What follows are 11 films that contain zinc with their electron affinity, ionisation energy and band gap. Every value comes from our own PBE0@PBE calculations in GPAW. The atomic positions and cell shapes used here were obtained earlier with PBEsol.

```
crystal,crystal structure,film,electron affinity (eV),ionisation energy (eV),band gap (eV)
MgZnSe2(11-20),P3m1,8.2 Å,2.995,7.107,4.11
ZnCdSeS(11-20),R3m,8.1 Å,3.460,6.931,3.47
MgZn2CdTe4(010),Cm,6.6 Å,3.046,6.173,3.13
ZnO(001),rock salt,8.5 Å,3.644,6.933,3.29
Zn3SeS2(11-20),P3m1,3.9 Å,2.581,7.151,4.57
Zn2SeS(11-20),R3m,5.8 Å,3.061,6.936,3.87
MgZnTe2(11-20),R3m,8.8 Å,2.766,6.397,3.63
ZnSnP2(110),I-42d,4.0 Å,3.648,6.188,2.54
Sr2ZnWO6(010),P2_1/c,8.4 Å,2.638,7.527,4.89
ZnHgSeS(11-20),R3m,4.1 Å,3.349,6.736,3.39
Mg3Zn2O5(001),Immm,7.5 Å,2.524,5.903,3.38
```

There is a rough trend in the table: a larger band gap mostly comes with a higher ionisation energy. An exception to watch for is MgZnTe2(11-20). Its band gap of 3.63 eV is above the 3.29 eV of ZnO(001), and still its ionisation energy (6.397 eV) is lower than that of ZnO(001) (6.933 eV).